For this exercise I calculated the volume per atom and minimum direct gap of 13 crystals that contain arsenic with PBEsol+D3(BJ), running VASP 6.6.1, and collected the results in the table below. The mean atomic mass column is taken from the formula, not from the calculations.

| crystal | volume per atom (Å³) | minimum direct gap (eV) | mean atomic mass (u) |
|---|---|---|---|
| Mg2AsN3 (Cmc2_1) | 11.790 | 2.9 | 27.6 |
| LiBeAs (P4/nmm) | 13.408 | 1.3 | 30.3 |
| BeGeAs2 (I-42d) | 19.118 | 0.9 | 57.9 |
| Al2BAs3 (P3m1) | 19.328 | 0.5 | 48.3 |
| Al4As3P (Pmm2) | 21.703 | 1.2 | 45.5 |
| Al4As3P (Amm2) | 21.709 | 1.2 | 45.5 |
| ZnGeAs2 (I-42d) | 21.833 | 0.3 | 72.0 |
| GaAs (zinc blende) | 22.016 | 0.7 | 72.3 |
| AlGa2As3 (P3m1) | 22.125 | 0.9 | 65.2 |
| AlGa2As3 (Imm2) | 22.147 | 1.1 | 65.2 |
| Al2In4As5P (P3m1) | 25.137 | 0.5 | 76.6 |
| In2AsP (R3m) | 26.010 | 0.2 | 83.9 |
| Sr3SbAs (Pm-3m) | 36.734 | 0.2 | 91.9 |

On the whole, minimum direct gap falls as mean atomic mass rises in this table, though not in every case. There are exceptions, such as AlGa2As3 (P3m1) and Al2BAs3: AlGa2As3 (P3m1) has the higher mean atomic mass (65.2 u against 48.3 u), yet its minimum direct gap is larger (0.9 eV against 0.5 eV).